In this section we compare 10 lithium interstitials. With SevenNet-0 in SevenNet, we calculate their maximum shift of a host atom and defect formation energy, which the table lists.

```
crystal    crystal structure                                                                      defect  max. shift of a host atom (Å)  defect formation energy (eV)
SiC              zinc blende                                           Li interstitial, cell of 33 atoms                          0.101                           1.3
Al2O3                   R-3c                                           Li interstitial, cell of 41 atoms                          0.224                           1.3
YScAl4N6                  Cm                                           Li interstitial, cell of 37 atoms                          0.209                           1.3
Ti2AlCuO6                 R3                                           Li interstitial, cell of 41 atoms                          0.389                          -0.5
AlInAs2                P-4m2                                           Li interstitial, cell of 33 atoms                          0.064                          -0.5
GaInSb2                P-4m2                                           Li interstitial, cell of 33 atoms                          0.059                          -0.6
Cd3As2              P4_2/nmc                                           Li interstitial, cell of 41 atoms                          0.162                          -1.1
CdS                    I-4m2  Li interstitial, −0.5% biaxial strain in the (001) plane, cell of 33 atoms                          0.124                          -1.5
GaCuSiSe4                I-4                                           Li interstitial, cell of 36 atoms                          0.167                          -1.7
InBiH6                P4/mmm                                           Li interstitial, cell of 33 atoms                          0.999                          -1.7
```

For this set of crystals, knowing the maximum shift of a host atom tells us little about the defect formation energy. The maximum shift of a host atom ranges from 0.059 Å for the Li interstitial in GaInSb2 up to 0.999 Å for the Li interstitial in InBiH6. These energies describe neutral defects, with atoms exchanged with the pure elements.